Table of elastic constant C12, formation energy, elastic constant C33 and shear modulus for crystals that contain zirconium

Below are 8 crystals that contain zirconium, each with its elastic constant C12, formation energy, elastic constant C33 and shear modulus as calculated with PET-OMat-S in UPET.

| crystal | C12 (GPa) | formation energy (eV/atom) | C33 (GPa) | shear modulus (GPa) |
|---|---|---|---|---|
| ZrTi3B8 (P6/mmm) | 64.49 | -0.9984 | 409.2 | 232.93 |
| ZrHf2CN2 (P-3m1) | 134.04 | -1.5827 | 405.9 | 149.96 |
| Zr4HfC2N3 (R-3m) | 130.52 | -1.5056 | 398.5 | 147.89 |
| ZrRuC (P-62m) | 117.35 | -0.3105 | 377.9 | 131.98 |
| ZrCo3P2 (P6/mmm) | 121.91 | -0.7159 | 366.6 | 77.19 |
| ZrTaAlC (P6_3mc) | 81.07 | -0.6449 | 273.6 | 100.08 |
| Zr2Co2SbP (R3m) | 91.29 | -0.8381 | 246.5 | 80.79 |
| Zr2PC (P-3m1) | 90.70 | -1.0163 | 232.6 | 83.41 |

Crystals with a higher shear modulus mostly have a higher elastic constant C33 too. ZrCo3P2 and Zr2PC are one counterexample. The shear modulus of Zr2PC (83.41 GPa) is higher than that of ZrCo3P2 (77.19 GPa), but the elastic constant C33 of Zr2PC (232.6 GPa) is lower than that of ZrCo3P2 (366.6 GPa). The shear modulus ranges from 77.19 GPa for ZrCo3P2 up to 232.93 GPa for ZrTi3B8. Of the crystals here, 3 contain phosphorus. The shear modulus averages 80.46 GPa among them and 152.57 GPa among the rest.